**A table of defect formation energy and outward shift of the neighbours for lithium vacancies**

We begin with a table of 10 lithium vacancies and their defect formation energy and outward shift of the neighbours. The values come from calculations with PET-MAD-S 1.6, carried out in UPET.

```json
[
  {"crystal": "LiAg3O2", "crystal structure": "Ibam", "defect": "Li vacancy, cell of 23 atoms", "defect formation energy (eV)": 3.587, "mean outward shift of neighbours (Å)": 0.238},
  {"crystal": "LiPt", "crystal structure": "CsCl type", "defect": "Li vacancy, cell of 31 atoms", "defect formation energy (eV)": 0.913, "mean outward shift of neighbours (Å)": -0.067},
  {"crystal": "LiInAg2", "crystal structure": "Heusler", "defect": "Li vacancy, cell of 31 atoms", "defect formation energy (eV)": 1.412, "mean outward shift of neighbours (Å)": -0.028},
  {"crystal": "LiIn", "crystal structure": "CsCl type", "defect": "Li vacancy, cell of 31 atoms", "defect formation energy (eV)": 0.925, "mean outward shift of neighbours (Å)": -0.108},
  {"crystal": "LiBe2", "crystal structure": "cubic Laves", "defect": "Li vacancy, cell of 47 atoms", "defect formation energy (eV)": 2.090, "mean outward shift of neighbours (Å)": 0.001},
  {"crystal": "LiSbTe2", "crystal structure": "R-3m", "defect": "Li vacancy, −1% biaxial strain in the (0001) plane, cell of 27 atoms", "defect formation energy (eV)": 1.547, "mean outward shift of neighbours (Å)": 0.045},
  {"crystal": "Li2Zn", "crystal structure": "R3m", "defect": "Li vacancy (site 2 of 2), cell of 26 atoms", "defect formation energy (eV)": 0.509, "mean outward shift of neighbours (Å)": -0.041},
  {"crystal": "Li2CdGe", "crystal structure": "Heusler", "defect": "Li vacancy, cell of 31 atoms", "defect formation energy (eV)": 0.891, "mean outward shift of neighbours (Å)": -0.217},
  {"crystal": "LiYS2", "crystal structure": "R-3m", "defect": "Li vacancy, cell of 27 atoms", "defect formation energy (eV)": 3.403, "mean outward shift of neighbours (Å)": 0.081},
  {"crystal": "Li2AlPd", "crystal structure": "F-43m", "defect": "Li vacancy (next to 4 Al and 4 Li), cell of 63 atoms", "defect formation energy (eV)": 0.931, "mean outward shift of neighbours (Å)": -0.140}
]
```

Among the crystals in the table, the Li vacancy in LiAg3O2 has the highest defect formation energy (3.587 eV), and the Li vacancy in Li2Zn has the lowest defect formation energy (0.509 eV). There is a tendency in the table for the defect formation energy to be higher where the outward shift of the neighbours is larger. The tendency is not without exceptions. Compare the Li vacancy in Li2Zn with the Li vacancy in Li2AlPd: the outward shift of the neighbours of the Li vacancy in Li2Zn, -0.041 Å, is larger than the -0.140 Å of the Li vacancy in Li2AlPd, and yet the defect formation energy of the Li vacancy in Li2Zn, 0.509 eV, is lower than that of the Li vacancy in Li2AlPd, 0.931 eV. These energies describe neutral defects, where any added or removed atoms are exchanged with the pure elements.